Point defects in crystals that contain oxygen: change in volume per atom, distance to the site's neighbours and maximum gap near the Fermi level

This table covers 16 point defects in crystals that contain oxygen. The change in volume per atom, distance to the site's neighbours and maximum gap near the Fermi level shown for each were calculated with PBEsol, with VASP as the code.

```
crystal    crystal structure                                          defect  change in volume (%)  mean distance to neighbours (Å)  max. gap near the Fermi level (eV)
HfO2                P4_2/nmc                       F-doped, cell of 24 atoms                  0.33                             2.13                                4.40
Si3GeO8                 Pmmm                      In-doped, cell of 48 atoms                  3.72                             2.05                                3.48
Li4ZrTiO6                 C2                                        8.33% Mg                  0.42                             2.11                                3.16
SiO2                  rutile                                         12.5% H                  3.20                             1.90                                3.09
GdVO4               I4_1/amd                                           25% W                  2.24                             1.80                                2.97
BaTiO3                  Amm2                      Sb-doped, cell of 30 atoms                  0.27                             2.00                                2.22
Sr2CaTeO6             P2_1/c                                         8.33% N                  1.17                             1.98                                2.12
HfTi3O8                 C2/m                                        16.7% Ga                  0.23                             2.00                                1.91
Mg2Zn3O5                  Cm                                        11.1% Al                  0.04                             1.80                                1.58
GaInO3                  C2/m                                         8.33% F                  2.75                             1.95                                1.20
MgZnO2                Pmn2_1  6.25% N, +1% biaxial strain in the (001) plane                  0.14                             1.99                                1.20
MgZn2O3                   Cm                                        12.5% Ga                  1.08                             1.90                                1.19
Al2CoO4               spinel                      Mn-doped, cell of 28 atoms                  0.90                             1.98                                0.81
SnO2                P4_2/mnm                       N-doped, cell of 24 atoms                  0.99                             2.11                                0.81
HfTiO4               P-42_1m                      Pd-doped, cell of 24 atoms                 -1.77                             2.01                                0.77
InNi2SbO6                 R3                      Ti-doped, cell of 40 atoms                 -0.81                             2.04                                0.26
```

The distance to the site's neighbours barely differs between In-doped Si3GeO8 (2.05 Å) and Ti-doped InNi2SbO6 (2.04 Å), yet the change in volume per atom is 3.72 % for the first and -0.81 % for the second. The change in volume per atom does not follow the distance to the site's neighbours in any obvious way here. Among the 3 crystals that contain magnesium, the mean distance to the site's neighbours comes to 1.90 Å. The other crystals reach a mean of 2.00 Å.